The table lists the lattice parameter a and estimated Vickers hardness of 9 crystals of space group P1 that contain arsenic, calculated with PET-OMat-S+D3(BJ) in UPET 0.3.1.

| crystal | a (Å) | estimated Vickers hardness (GPa) |
|---|---|---|
| In7Sb3As3P | 7.66 | 3.5 |
| Al7Sb3As3P | 7.14 | 5.4 |
| AlGaInAs3 | 7.11 | 4.9 |
| Ga5Sb3AsP | 5.90 | 5.2 |
| AlGa2In3As6 | 7.21 | 4.5 |
| Ga5SbAsP3 | 5.62 | 6.5 |
| Ga4InAs2P3 | 5.63 | 6.0 |
| Al5Ga3Sb7As | 7.46 | 4.5 |
| Ga5Sb2AsP2 | 5.76 | 5.8 |

In general, where the estimated Vickers hardness is higher, the lattice parameter a is smaller. The trend fails for Al7Sb3As3P against AlGaInAs3: Al7Sb3As3P leads in estimated Vickers hardness (5.4 GPa against 4.9 GPa), but its lattice parameter a is larger (7.14 Å against 7.11 Å). These calculations do not establish that every crystal here can be made. Some exist only on paper.